# Films that contain germanium: band gap and ionisation energy

This file covers 13 films that contain germanium. Their band gap and ionisation energy are results of calculations with HSEsol in VASP 6.6.1, not measured values. All calculations start from structures previously relaxed with r2SCAN.

```
crystal            crystal structure             film  band gap (eV)  ionisation energy (eV)
Cu2GeS3(010)                      Cc           11.2 Å          1.534                   5.843
GeSnTeSe(11-20)                  R3m            4.2 Å          1.384                   5.178
GeO2(0001)                    P3_221            9.5 Å          5.448                   9.599
Si2Ge2SnC(11-20)                P3m1            7.6 Å          0.446                   5.015
TiGeO4(010)                     Cmmm            9.8 Å          2.257                   8.610
Si2Ge(11-20)                    P3m1  5.8 Å, H-capped          2.125                   5.202
Mg2Ge(311)              antifluorite           17.3 Å          0.346                   4.020
Sc2GeTe4(100)                  I-4m2            5.8 Å          1.406                   5.353
AlGeP(11-20)                    P3m1            7.8 Å          1.021                   5.464
Ga2GeS(110)                    I-42d           15.8 Å          1.518                   5.328
GeSn2Te2Se(11-20)               P3m1            8.5 Å          1.146                   5.145
SiGe(110)                zinc blende  9.8 Å, H-capped          1.652                   4.927
Sc2HfGeO7(010)                    Cm            8.8 Å          5.569                   7.889
```

Within the table, the ionisation energy is highest for GeO2(0001), at 9.599 eV, and lowest for Mg2Ge(311), at 4.020 eV. A higher ionisation energy goes, for most of the crystals, with a larger band gap. One case that departs from this is AlGeP(11-20), whose ionisation energy of 5.464 eV exceeds the 4.927 eV of SiGe(110), while its band gap of 1.021 eV is smaller than the 1.652 eV of SiGe(110). Averaged over the 3 crystals that contain oxygen, the ionisation energy is 8.699 eV, while the remaining crystals average 5.147 eV.